# Outward shift of the neighbours and maximum shift of a host atom of aluminium vacancies

This table gathers calculated values of the outward shift of the neighbours and maximum shift of a host atom for 6 aluminium vacancies. All of them come from LDA calculations run in VASP.

| crystal | crystal structure | defect | mean outward shift of neighbours (Å) | max. shift of a host atom (Å) |
|---|---|---|---|---|
| Al2InSb3 | P3m1 | Al vacancy (site 2 of 2), cell of 23 atoms | -0.482 | 1.846 |
| AlGaSbAs | P3m1 | Al vacancy, −2% biaxial strain in the (0001) plane, cell of 35 atoms | -0.328 | 0.456 |
| AlGa3Sb4 | Pmm2 | Al vacancy, cell of 31 atoms | -0.398 | 0.409 |
| Al3Ga3Sb5P | P3m1 | Al vacancy (site 2 of 3), cell of 35 atoms | -0.400 | 0.404 |
| Al5InN6 | P3m1 | Al vacancy (site 2 of 5), cell of 47 atoms | 0.175 | 0.269 |
| Al5SbAs3P | R3m | Al vacancy (next to 4 As), cell of 39 atoms | -0.223 | 0.250 |

Comparing the columns shows that a smaller outward shift of the neighbours mostly accompanies a larger maximum shift of a host atom, even if the pattern has exceptions. A counterexample appears with the Al vacancy in AlGaSbAs and the Al vacancy in Al3Ga3Sb5P: with 0.456 Å against 0.404 Å, the Al vacancy in AlGaSbAs has the larger maximum shift of a host atom, and still its outward shift of the neighbours is larger, at -0.328 Å compared with -0.400 Å.